## The formation energy and volume per atom of crystals that contain magnesium

Below are calculated values for 7 crystals that contain magnesium. The table gives the formation energy and volume per atom, computed with MACE-MPA-0 in MACE. The mean atomic mass column is not computed. It is fixed by the chemical formula.

```json
[
  {"crystal": "Mg6SnO7", "structure": "R-3m", "mean atomic mass (u)": 27, "formation energy (eV/atom)": -2.517, "volume per atom (Å³)": 10.6},
  {"crystal": "SrMg2O3", "structure": "Immm", "mean atomic mass (u)": 31, "formation energy (eV/atom)": -2.795, "volume per atom (Å³)": 12.6},
  {"crystal": "Mg5HgO6", "structure": "Cmmm", "mean atomic mass (u)": 35, "formation energy (eV/atom)": -2.287, "volume per atom (Å³)": 10.7},
  {"crystal": "Mg3Zn3P4", "structure": "P-43m", "mean atomic mass (u)": 39, "formation energy (eV/atom)": -0.293, "volume per atom (Å³)": 19.9},
  {"crystal": "MgCo", "structure": "WC type", "mean atomic mass (u)": 42, "formation energy (eV/atom)": 0.287, "volume per atom (Å³)": 14.4},
  {"crystal": "MgCd3O4", "structure": "Pmmm", "mean atomic mass (u)": 53, "formation energy (eV/atom)": -1.518, "volume per atom (Å³)": 12.7},
  {"crystal": "MgGaIn2", "structure": "I-4m2", "mean atomic mass (u)": 81, "formation energy (eV/atom)": -0.040, "volume per atom (Å³)": 23.3}
]
```

Of all crystals in the table, MgCo has the highest formation energy and SrMg2O3 the lowest. In general, a higher formation energy goes with a higher mean atomic mass. Mg6SnO7 and SrMg2O3 go against this. Mg6SnO7 has a higher formation energy (-2.517 eV/atom against -2.795 eV/atom), yet its mean atomic mass is lower (27 u against 31 u). Of the crystals in the table, 4 contain oxygen. They average -2.279 eV/atom in formation energy. The remaining crystals average -0.015 eV/atom.